We collect here the bulk modulus, volume per atom, Poisson's ratio and shear modulus of 6 crystals of the CsCl type. Each value was computed with PET-OMat-S using UPET 0.3.1.

| crystal | bulk modulus (GPa) | volume per atom (Å³) | Poisson's ratio | shear modulus (GPa) |
|---|---|---|---|---|
| InPb | 36 | 29.98 | 0.4169 | 6.30 |
| InTe | 35 | 28.92 | 0.4507 | 3.54 |
| AgPb | 47 | 24.50 | 0.4405 | 5.78 |
| HfZn | 114 | 17.99 | 0.3363 | 42.03 |
| TaFe | 207 | 14.37 | 0.3688 | 59.69 |
| RuGe | 201 | 13.98 | 0.3505 | 66.63 |

InTe shows the highest Poisson's ratio in the table, with 0.4507. HfZn lies at the other end, with 0.3363. In most cases, a higher shear modulus goes with a lower Poisson's ratio. The trend does not hold for TaFe relative to HfZn. The shear modulus is higher for TaFe (59.69 GPa) than for HfZn (42.03 GPa). The Poisson's ratio of TaFe (0.3688) is nonetheless higher than that of HfZn (0.3363).